Calculated band gap and energy above the bulk for single layers

The table lists 9 single layers with their band gap and energy above the bulk. Every value comes from my rev-vdW-DF2 calculations in CP2K 2026.2.

```
crystal    band gap (eV)  energy above the bulk (J/m²)
ZrHfO4               4.5                           0.3
SnTeS                0.0                           0.4
V2O5                 1.6                           0.3
TaWS4                0.0                           0.5
ZrSnSe2S2            0.0                           0.3
PtTe                 0.0                           0.6
Nb2Sn3S10            0.4                           0.4
ZrSnS4               0.2                           0.4
PbI2                 2.6                           0.2
```

I see a general trend: a higher energy above the bulk usually comes with a smaller band gap. One case that goes against this is Nb2Sn3S10 and ZrSnSe2S2: Nb2Sn3S10 has the higher energy above the bulk of the two (0.4 J/m² against 0.3 J/m²), yet its band gap of 0.4 eV is larger than the 0.0 eV of ZrSnSe2S2.